This table holds the effective electron mass and Young's modulus of 8 crystals of space group P-43m, calculated with PBEsol in the unnamed code. The mean atomic mass in the table is not a calculated result. It follows from the formula.

```
crystal      mean atomic mass (u)  electron mass (mₑ)  Young's modulus (GPa)
Be4Se3O                      36.1                0.37                  161.9
Sc4PdPt3Sb4                 113.2                0.97                  147.5
Zn4Te3Se                     90.4                0.09                   64.9
Hf4PdPt3Ge4                 141.3                0.83                  168.7
Zr4PdPt3Ge4                 112.3                0.92                  167.2
Zr3TiCo4Sb4                  87.0                1.77                  212.7
Ti4PdPt3Ge4                  97.8                0.54                  164.7
Cu3AgBr4                     77.3                0.11                   24.2
```

Zr3TiCo4Sb4 has the largest effective electron mass in the table, 1.77 mₑ, and Zn4Te3Se has the smallest effective electron mass, 0.09 mₑ. On the whole, the Young's modulus is higher where the effective electron mass is larger.

One pair that does not fit is Sc4PdPt3Sb4 (effective electron mass 0.97 mₑ, Young's modulus 147.5 GPa) and Hf4PdPt3Ge4 (effective electron mass 0.83 mₑ, Young's modulus 168.7 GPa). The effective electron mass of Sc4PdPt3Sb4 is larger, and still its Young's modulus is lower. Down one group, with everything else fixed, the effective electron mass goes up at some steps and down at others: Ti4PdPt3Ge4 0.54 mₑ, Zr4PdPt3Ge4 0.92 mₑ, Hf4PdPt3Ge4 0.83 mₑ.